Calculated Poisson's ratio, longitudinal speed of sound and Debye temperature for crystals that contain zinc

For 10 crystals that contain zinc, the Poisson's ratio, longitudinal speed of sound and Debye temperature were computed at the SevenNet-0 level with SevenNet. The table gives the results.

| crystal | Poisson's ratio | longitudinal speed of sound (km/s) | elastic Debye temperature (K) |
|---|---|---|---|
| MgZnAl4O8 (F-43m) | 0.2892 | 8.69 | 736.0 |
| ZnAl4CdO8 (F-43m) | 0.3349 | 7.56 | 577.6 |
| Zn2SiGeN4 (Pc) | 0.2785 | 7.47 | 614.4 |
| Zn2Ga2CdGeO8 (Cm) | 0.3872 | 5.75 | 365.7 |
| MgZn6CdO8 (Pm) | 0.3685 | 5.72 | 373.6 |
| Zn2In2O5 (P6_3/mmc) | 0.3647 | 5.63 | 365.9 |
| CaZn2O3 (P3m1) | 0.4013 | 5.54 | 313.4 |
| Zn2CuO3 (P3m1) | 0.3968 | 5.48 | 332.4 |
| ZnCd4O5 (R-3m) | 0.3796 | 5.02 | 316.4 |
| ZnCrAlFe (P4mm) | 0.3543 | 5.01 | 340.8 |

The table shows a tendency for the Debye temperature to rise along with the longitudinal speed of sound. CaZn2O3 and ZnCrAlFe go against this tendency. CaZn2O3 has the higher longitudinal speed of sound (5.54 km/s against 5.01 km/s), yet its Debye temperature, 313.4 K, is lower than that of ZnCrAlFe, 340.8 K. Crystals that contain aluminium (3 in the table) reach a mean longitudinal speed of sound of 7.09 km/s, compared with 5.80 km/s for the rest.